## Computed lattice parameter a, formation energy and density for crystals of space group P3m1 that contain nitrogen

For 6 crystals of space group P3m1 that contain nitrogen, we calculated the lattice parameter a, formation energy and density. The calculations used mBEEF and were carried out in VASP. The calculations did not produce the mean atomic mass. It follows from the formula of each crystal.

```json
[
  {"crystal": "Al2In4PN5", "a (Å)": 3.4587, "formation energy (eV/atom)": -0.28, "mean atomic mass (u)": 51, "density (g/cm³)": 5.6},
  {"crystal": "ZrHfTiN3", "a (Å)": 3.1447, "formation energy (eV/atom)": -1.81, "mean atomic mass (u)": 60, "density (g/cm³)": 9.1},
  {"crystal": "ZrHfRuN3", "a (Å)": 3.2436, "formation energy (eV/atom)": -1.13, "mean atomic mass (u)": 69, "density (g/cm³)": 10.5},
  {"crystal": "ZrHf2VN4", "a (Å)": 3.0494, "formation energy (eV/atom)": -1.52, "mean atomic mass (u)": 69, "density (g/cm³)": 10.7},
  {"crystal": "ZrHf2TaN4", "a (Å)": 3.0780, "formation energy (eV/atom)": -1.60, "mean atomic mass (u)": 86, "density (g/cm³)": 12.7},
  {"crystal": "ZrHf2WN4", "a (Å)": 3.0364, "formation energy (eV/atom)": -1.27, "mean atomic mass (u)": 86, "density (g/cm³)": 12.9}
]
```

Of all the crystals here, Al2In4PN5 has the largest lattice parameter a, at 3.4587 Å. ZrHf2WN4 has the smallest, at 3.0364 Å. There is a clear tendency here. The lattice parameter a is usually smaller when the density is higher. ZrHfRuN3 and ZrHfTiN3 break the pattern. The density of ZrHfRuN3, 10.5 g/cm³, is higher than the 9.1 g/cm³ of ZrHfTiN3. Even so, its lattice parameter a is larger: 3.2436 Å against 3.1447 Å.